## Crystals that contain cobalt and their calculated density of states near the Fermi level, maximum atomic spin moment and degree of spin polarisation near the Fermi level

The following values are calculated, not measured: density of states near the Fermi level, maximum atomic spin moment and degree of spin polarisation near the Fermi level for 7 crystals that contain cobalt, obtained with HSE06 in the unnamed plane-wave code. Before these calculations, the structures were relaxed with a different method, PBEsol. The mean atomic mass follows from the formula alone and was not calculated.

| crystal | structure | mean atomic mass (u) | DOS within 0.2 eV of the Fermi level (states/eV per atom) | max. spin moment of an atom (μB) | degree of spin polarisation (%) |
|---|---|---|---|---|---|
| MnCoGe | P6_3/mmc | 62.2 | 0.2 | 3.8 | 3 |
| FeCo8 | I4/mmm | 58.6 | 0.3 | 3.3 | 29 |
| Co3Rh | Cu3Au type | 69.9 | 0.5 | 2.2 | 61 |
| CoNi8 | I4/mmm | 58.7 | 0.3 | 2.2 | 28 |
| Co3Ni4Pt | P2/m | 75.8 | 0.3 | 2.1 | 29 |
| CoCu8 | I4/mmm | 63.0 | 0.2 | 2.0 | 7 |
| AlGaCo2Cu2Ru2 | P4mm | 68.0 | 0.4 | 1.8 | 45 |

The density of states near the Fermi level and the degree of spin polarisation near the Fermi level broadly rise together. Crystals with a higher density of states near the Fermi level mostly also have a higher degree of spin polarisation near the Fermi level.